## Computed defect formation energy, outward shift of the neighbours and maximum shift of a host atom of selected tin vacancies

Listed here are 20 tin vacancies with their defect formation energy, outward shift of the neighbours and maximum shift of a host atom. I obtained every value from MACE-MPA-0 calculations run in MACE 0.3.16.

```
crystal,crystal structure,defect,defect formation energy (eV),mean outward shift of neighbours (Å),max. shift of a host atom (Å)
Si7Sn,P-43m,"Sn vacancy, cell of 63 atoms",1.8,-0.4,0.44
SnSiO4,P-42_1m,"Sn vacancy, cell of 23 atoms",9.9,0.1,0.08
Si2Ge3Sn,I-4m2,"Sn vacancy, cell of 29 atoms",0.9,-0.5,0.57
Si4SnC5,I-4m2,"Sn vacancy, cell of 49 atoms",2.4,0.0,0.18
Si4Sn,Cm,"Sn vacancy (site 1 of 2), cell of 29 atoms",2.6,-0.4,0.64
Zn2GeSnO6,R3,"Sn vacancy, cell of 39 atoms",8.3,0.1,0.46
Si4Ge3Sn3,R3m,"Sn vacancy (next to 4 Si), cell of 29 atoms",0.7,-0.8,2.56
Pt2Sn3,P6_3/mmc,"Sn vacancy (10-fold site), cell of 29 atoms",0.4,-0.1,0.24
SnO2,I4_1/amd,"Sn vacancy, cell of 29 atoms",5.4,0.0,0.09
Si2GeSn,P-6m2,"Sn vacancy, cell of 31 atoms",1.4,-0.4,0.53
GeSn,Fmmm,"Sn vacancy, +3% biaxial strain in the (001) plane, cell of 35 atoms",0.7,-0.1,0.40
Sn,diamond,"Sn vacancy, cell of 31 atoms",1.0,-0.5,0.50
Si3Ge3Sn,Imm2,"Sn vacancy (next to 2 Ge and 2 Si), cell of 27 atoms",1.9,-0.4,0.45
Ge7Sn,P-43m,"Sn vacancy, cell of 31 atoms",1.8,-0.5,0.48
SnO,–,"Sn vacancy, sheet, cell of 35 atoms",-0.8,0.3,0.30
Si3Ge4Sn,R3m,"Sn vacancy, cell of 31 atoms",1.1,-0.4,0.56
GeSnO4,P2_1/c,"Sn vacancy, cell of 35 atoms",10.7,0.1,0.20
SnTe,rock salt,"Sn vacancy, cell of 31 atoms",0.6,0.0,0.05
La5Sn3,P6_3/mcm,"Sn vacancy, cell of 31 atoms",0.9,0.0,0.13
SiSn3O8,R-3,"Sn vacancy, cell of 23 atoms",9.5,0.1,0.21
```

I see a general tendency for the maximum shift of a host atom to decrease as the outward shift of the neighbours increases. The Sn vacancy in SnO goes against this. Its outward shift of the neighbours is larger than that of the Sn vacancy in SnTe (0.3 Å against 0.0 Å), yet its maximum shift of a host atom is larger (0.30 Å against 0.05 Å). The Sn vacancy in Si4Ge3Sn3 has the largest maximum shift of a host atom in the table, at 2.56 Å, and the Sn vacancy in SnTe the smallest, at 0.05 Å. The defects are neutral, and their energies are for atoms exchanged with the pure elements.